## Results for crystals with the zinc-blende structure: minimum direct gaps

I've put the minimum direct gaps of 9 crystals with the zinc-blende structure into the table below. The figures come from PBE+SOC calculations run in Elk. Bear in mind that the structures were relaxed with a different method, PBE, before these runs. The mean atomic mass isn't a calculated result, of course: it follows directly from the formula.

| crystal | minimum direct gap (eV) | mean atomic mass (u) |
|---|---|---|
| AgI | 1.1 | 117 |
| MgTe | 2.1 | 76 |
| SnC | 0.6 | 65 |
| GaP | 1.5 | 50 |
| GaN | 1.5 | 42 |
| AlP | 3.1 | 29 |
| BP | 3.4 | 21 |
| MgO | 3.5 | 20 |
| SiC | 4.5 | 20 |

The minimum direct gap is largest for SiC, at 4.5 eV, and smallest for SnC, at 0.6 eV. On the whole, crystals with a higher mean atomic mass have a smaller minimum direct gap, though not without exceptions. MgTe has a higher mean atomic mass than GaP (76 u against 50 u), but its minimum direct gap, 2.1 eV, is larger than that of GaP, 1.5 eV. Down the group, the minimum direct gap drops step by step: BP 3.4 eV, AlP 3.1 eV, GaP 1.5 eV.